**Table of crystals that contain silicon: Young's modulus and longitudinal speed of sound**

With PET-OMat-S in UPET, the Young's modulus and longitudinal speed of sound were calculated for 11 crystals that contain silicon. The results are listed in the table. The column of mean atomic mass comes from the formula, not from the calculations.

| crystal | structure | mean atomic mass (u) | Young's modulus (GPa) | longitudinal speed of sound (km/s) |
|---|---|---|---|---|
| SiO2 | Pbcn | 20.03 | 504.9 | 11.628 |
| Mn4Fe7RhSi4 | P-43m | 51.62 | 302.5 | 7.332 |
| NbW2MoSi8 | Cmmm | 65.10 | 360.6 | 7.191 |
| Mo3Si | Pm-3n | 78.98 | 338.8 | 6.877 |
| Co2Si3Ge | Pn-3m | 45.79 | 167.6 | 6.536 |
| La2ZnSiO6 | P4/mmm | 46.73 | 215.4 | 6.465 |
| WMoSi2Ge2 | C2/m | 80.20 | 332.4 | 6.288 |
| ZrWSi2Ge2 | C2 | 79.42 | 251.7 | 5.870 |
| Ni3PtSi4 | Pm | 60.44 | 176.8 | 5.756 |
| Mg2Si2As3P | C2 | 45.06 | 75.5 | 5.571 |
| NiSiGe | half-Heusler | 53.14 | 83.5 | 5.305 |

The Young's modulus ranges from 75.5 GPa for Mg2Si2As3P to 504.9 GPa for SiO2. A tendency is seen between Young's modulus and longitudinal speed of sound. Where the Young's modulus is higher, the longitudinal speed of sound is mostly higher too.

Against this tendency, the longitudinal speed of sound of ZrWSi2Ge2 (5.870 km/s) is lower than that of Co2Si3Ge (6.536 km/s), although ZrWSi2Ge2 has a higher Young's modulus (251.7 GPa against 167.6 GPa). Mo3Si and Mn4Fe7RhSi4 also go against the tendency. Mo3Si has the higher Young's modulus (338.8 GPa against 302.5 GPa). Yet its longitudinal speed of sound is lower than that of Mn4Fe7RhSi4: 6.877 km/s against 7.332 km/s. A mean Young's modulus of 343.9 GPa is obtained for the 3 crystals that contain molybdenum. The remaining crystals give 222.2 GPa.

Whether each of these crystals can actually be made is not shown by such calculations. Some are known only on paper.